## Calculated minimum direct gaps of crystals of three elements

The data set covers 12 crystals of three elements. Their minimum direct gaps are computed values, from HSEsol calculations run in the unnamed plane-wave code. Before these calculations, all geometries had been optimised using PBE+D3(BJ). The column giving mean atomic mass is obtained from each formula and is not an outcome of the calculations.

| crystal | structure | minimum direct gap (eV) | mean atomic mass (u) |
|---|---|---|---|
| PtSnS4 | C2/m | 2.0 | 74 |
| V2Mo2O11 | R-3m | 1.7 | 31 |
| La2I3Cl3 | Amm2 | 2.7 | 96 |
| SnSeS | P-3m1 | 1.6 | 77 |
| TiAsCl | P3m1 | 1.6 | 53 |
| CaCdI4 | P2/m | 3.3 | 110 |
| CrWO6 | Pm | 3.8 | 41 |
| Mg3Sn5O8 | P4mm | 2.3 | 50 |
| HfSnSe4 | P-3m1 | 1.6 | 102 |
| MoTeS | P6_3mc | 1.8 | 85 |
| W4S3O5 | Cm | 2.0 | 76 |
| CrTeO6 | Pm | 2.6 | 34 |

Across these entries, minimum direct gap does not follow mean atomic mass in any obvious way.